### Calculated density of states near the Fermi level and mean nearest-neighbour distance of films that contain lithium

The following values of density of states near the Fermi level and mean nearest-neighbour distance were obtained from PBEsol calculations in GPAW 26.7.0 for 7 films that contain lithium.

| crystal | crystal structure | film | DOS within 0.2 eV of the Fermi level (states/eV per atom) | mean nearest-neighbour distance (Å) |
|---|---|---|---|---|
| Li5Mg(10-10) | P-62m | 13.7 Å | 0.548 | 3.0023 |
| LiCd(111) | Fd-3m | 15.3 Å | 0.464 | 2.8200 |
| Li2AgGe(110) | Heusler | 6.6 Å | 0.386 | 2.6016 |
| Li5Al4(10-10) | P-3m1 | 11.5 Å | 0.294 | 2.6857 |
| Li2Ag3Au(001) | – | 14 Å, Au at the surface | 0.285 | 2.7744 |
| Li7Al6Cd2(10-11) | – | 11 Å, Cd at the surface | 0.241 | 2.7116 |
| LiC6(10-10) | P6/mmm | 3.7 Å | 0.184 | 1.4665 |

On the whole, a larger mean nearest-neighbour distance goes together with a higher density of states near the Fermi level in this table. An exception is found in Li2Ag3Au(001) and Li2AgGe(110): although the mean nearest-neighbour distance of Li2Ag3Au(001) is larger (2.7744 Å against 2.6016 Å), its density of states near the Fermi level is lower than that of Li2AgGe(110) (0.285 states/eV per atom against 0.386 states/eV per atom). Although the mean nearest-neighbour distance of LiCd(111) (2.8200 Å) is close to that of Li2Ag3Au(001) (2.7744 Å), their density of states near the Fermi level differs clearly: 0.464 states/eV per atom against 0.285 states/eV per atom. Of all crystals listed, Li5Mg(10-10) has the largest mean nearest-neighbour distance (3.0023 Å), while LiC6(10-10) has the smallest (1.4665 Å).